### Summary of densities of states near the Fermi level for crystals that contain cobalt

For 11 crystals that contain cobalt, the densities of states near the Fermi level were calculated with AM05, using SIESTA. The results are given in the table below. The structures used here come from an earlier relaxation with PBEsol. Unlike the other columns, the mean atomic mass comes from the formula alone, not from the calculations.

```
crystal     structure  DOS within 0.2 eV of the Fermi level (states/eV per atom)  mean atomic mass (u)
MnCoO3            R-3                                                      0.579                 32.37
CoNi8          I4/mmm                                                      1.393                 58.72
LaCo2Ge2       I4/mmm                                                      0.881                 80.41
Fe4CoO5        I4/mmm                                                      0.714                 36.23
Co2Ni5Pt       P4/mmm                                                      1.456                 75.80
CoRu8          I4/mmm                                                      1.109                 96.39
Co2Si        P6_3/mmc                                                      0.916                 48.65
CoNiSi2          P2_1                                                      0.403                 43.45
CoSe        NiAs type                                                      0.950                 68.95
Co3RuSi3Ge         R3                                                      0.794                 54.34
Al3CoNiCu        P3m1                                                      0.406                 43.69
```

In most cases, a higher mean atomic mass goes together with a higher density of states near the Fermi level. One exception: LaCo2Ge2 has a higher mean atomic mass than CoNi8 (80.41 u against 58.72 u), while the density of states near the Fermi level of LaCo2Ge2 is lower (0.881 states/eV per atom against 1.393 states/eV per atom). At the upper end of the density of states near the Fermi level values is Co2Ni5Pt, with 1.456 states/eV per atom. At the lower end is CoNiSi2, with 0.403 states/eV per atom.